For 10 crystals of space group F222 that contain germanium, the densities given here were calculated with SevenNet-0, using SevenNet 0.13.0. Unlike the other columns, the mean atomic mass comes from the formula alone and not from the calculations.

```
crystal,density (g/cm³),mean atomic mass (u)
LuVGe4,8.26,86
TiWSi2Ge2,8.12,72
HfNiSi2Ge2,7.81,73
HfVSi2Ge2,7.75,72
TiNbGe4,7.27,72
TiMoSi2Ge2,6.39,58
VNiSi2Ge2,6.27,52
VSiGe,6.05,51
TiNiSi2Ge2,5.88,51
TiSiGe,5.42,50
```

As a rule, though with some exceptions, the crystals with the higher mean atomic masses also have the higher densities. HfNiSi2Ge2 goes against this trend. Its mean atomic mass is higher than that of TiWSi2Ge2, 73 u against 72 u. Yet its density is lower, 7.81 g/cm³ against 8.12 g/cm³. That HfNiSi2Ge2 is less dense than TiWSi2Ge2 while having heavier atoms is explained by the volume per atom, which is 15.6 Å³ for HfNiSi2Ge2 and 14.8 Å³ for TiWSi2Ge2. Density follows directly from mass divided by volume per atom.